We start from a table of 9 crystals that contain silicon. The columns give the densities of states near the Fermi level, which were obtained from PBEsol+SOC calculations run in Elk. All crystal structures were first relaxed with PBEsol, and the calculations were then done on those structures. The mean atomic mass needs no calculation of the electronic structure. The formula is enough to give it.

```
crystal           DOS within 0.2 eV of the Fermi level (states/eV per atom)  mean atomic mass (u)
TiSi (Cmmm)                                                             0.5                 37.98
NiSi2 (fluorite)                                                        0.3                 38.29
CoNi2Si6 (Immm)                                                         0.1                 38.31
CoSi2 (fluorite)                                                        0.3                 38.37
VSi (Cmmm)                                                              0.7                 39.51
RuSi2 (fluorite)                                                        0.7                 52.41
Ni2IrSi6 (Immm)                                                         0.2                 53.12
HfSi (Cmmm)                                                             0.4                103.29
SiPb2 (fluorite)                                                        0.4                147.49
```

Comparing mean atomic mass with density of states near the Fermi level, we find no clear relation between the two in this table.